### Computed density and mean nearest-neighbour distance for crystals that contain tellurium

What follows are the calculated density and mean nearest-neighbour distance of 15 crystals that contain tellurium. The method was LDA, and the program was VASP 6.6.1.

| crystal | structure | density (g/cm³) | mean nearest-neighbour distance (Å) |
|---|---|---|---|
| Mg6Te2SeS3 | P31m | 3.108 | 2.49 |
| TiTeS | P6_3mc | 5.247 | 2.51 |
| CdHgTeS | P3m1 | 6.816 | 2.58 |
| Ta4TeSe7 | P3m1 | 9.182 | 2.59 |
| Cd3HgTe2Se2 | P3m1 | 6.516 | 2.67 |
| In2TeSe | R3m | 5.884 | 2.72 |
| MnTe | rock salt | 7.458 | 2.73 |
| MgHgTe2 | R3m | 6.035 | 2.77 |
| GeSb2Te4 | R3m | 6.674 | 2.96 |
| Sn2Pb2TeSeS2 | P4/mmm | 7.154 | 2.99 |
| GeSb4Te7 | P-3m1 | 6.718 | 2.99 |
| GeSnTe2 | Fd-3m | 6.641 | 3.00 |
| KLiTe | P4/nmm | 3.483 | 3.01 |
| PbTe | P6_3/mmc | 6.887 | 3.11 |
| CaTe | CsCl type | 5.000 | 3.31 |

At the top of the mean nearest-neighbour distance scale sits CaTe, with 3.31 Å. At the bottom sits Mg6Te2SeS3, with 2.49 Å. Sorting the crystals by mean nearest-neighbour distance does not sort them by density in any recognisable way. By mean nearest-neighbour distance, GeSb4Te7 and KLiTe are close to twins, at 2.99 Å and 3.01 Å. By density, they are clearly apart, at 6.718 g/cm³ and 3.483 g/cm³. With LDA, crystals usually come out slightly too small. Their densities are then slightly too high.